# Tabulated Poisson's ratio and band gap of crystals of space group P-6m2

Listed below are 18 crystals of space group P-6m2 together with their Poisson's ratio and band gap. These values were obtained from r2SCAN+rVV10 calculations in the unnamed plane-wave code. The values of mean atomic mass were taken from the formulas and are not outputs of the calculations.

```
crystal    mean atomic mass (u)  Poisson's ratio  band gap (eV)
W3MoTe8                   139.0             0.19           0.93
WMoTe4                    131.7             0.19           0.92
W3MoSe8                   106.6             0.21           1.04
WMoSe4                     99.3             0.21           1.03
WMoSe2S2                   83.6             0.21           0.91
W3MoS8                     75.3             0.21           0.95
WMoS4                      68.0             0.22           0.99
W3MoO8                     64.6             0.26           0.41
WMo3S8                     60.7             0.22           1.01
ZrMoS4                     52.6             0.29           0.00
GaN                        41.9             0.29           1.78
ScAlIn2O6                  39.8             0.32           2.87
Y2ScAlO6                   34.6             0.30           3.62
ScAlGa2O6                  30.7             0.37           3.31
Sc5AlN6                    28.0             0.31           1.14
BP                         20.9             0.23           0.83
AlN                        20.5             0.28           2.41
BN                         12.4             0.22           4.86
```

The data indicate that mean atomic mass and Poisson's ratio tend to move in opposite directions. A higher mean atomic mass is mostly accompanied by a lower Poisson's ratio. One exception is ScAlIn2O6, compared with BN. Although the mean atomic mass of ScAlIn2O6 is higher (39.8 u against 12.4 u), its Poisson's ratio (0.32) is higher than that of BN (0.22). The 4 crystals that contain scandium have a mean Poisson's ratio of 0.33, compared with 0.23 for the remaining crystals. Not every crystal considered here is necessarily one that can be made. Calculations of this kind do not decide that, and some of the crystals exist only on paper.